## Crystals that contain selenium compared by Young's modulus, Debye temperature and mean nearest-neighbour distance

For 10 crystals that contain selenium, the Young's modulus, Debye temperature and mean nearest-neighbour distance below were calculated with PET-OMat-S+D3(BJ) in UPET.

```
crystal     structure  Young's modulus (GPa)  elastic Debye temperature (K)  mean nearest-neighbour distance (Å)
CsKSe3             Cm                  19.17                          139.6                                 2.83
Cd6Te4SeS          P3                  34.28                          157.9                                 2.68
Na2CdSe2         Ibam                  29.91                          187.8                                 2.75
LaAgSe2    P2_12_12_1                  51.16                          195.3                                 2.75
Cd6SeS5         P-62m                  43.76                          196.5                                 2.71
MgMnSe2            Cm                  36.76                          211.7                                 2.52
ZnCdSe2           R3m                  51.77                          213.5                                 2.50
BaSe3          P4/mbm                  58.56                          220.1                                 2.86
Sr4SeS3         Pm-3m                  81.74                          316.3                                 3.02
MgSe        rock salt                 112.81                          399.2                                 2.71
```

Where the Young's modulus is higher, the Debye temperature tends to be higher as well. LaAgSe2 and MgMnSe2 go against it. Although the Young's modulus of LaAgSe2 (51.16 GPa) is higher than that of MgMnSe2 (36.76 GPa), its Debye temperature (195.3 K) is lower than the 211.7 K of MgMnSe2. MgSe has the highest Young's modulus in the table, 112.81 GPa. CsKSe3 has the lowest Young's modulus, 19.17 GPa.